The volume per atom, density of states near the Fermi level and density of crystals of space group Cmmm that contain vanadium

The table below lists the volume per atom, density of states near the Fermi level and density of 6 crystals of space group Cmmm that contain vanadium, as calculated with LAK in VASP. Unlike the other columns, the mean atomic mass was taken from the formula rather than calculated.

```
crystal	mean atomic mass (u)	volume per atom (Å³)	DOS within 0.2 eV of the Fermi level (states/eV per atom)	density (g/cm³)
V4CN3	32	8.964	0.7	5.97
TiVSi2	39	13.847	0.6	4.65
V3Ga	56	14.177	0.9	6.52
VAl	39	14.423	0.6	4.49
VMo	73	15.069	0.9	8.09
NbV	72	16.548	1.5	7.22
```

The density and the density of states near the Fermi level generally rose together: a higher density mostly went with a higher density of states near the Fermi level. One exception was VMo, whose density of 8.09 g/cm³ was higher than the 7.22 g/cm³ of NbV, while its density of states near the Fermi level, 0.9 states/eV per atom, was lower than that of NbV, 1.5 states/eV per atom.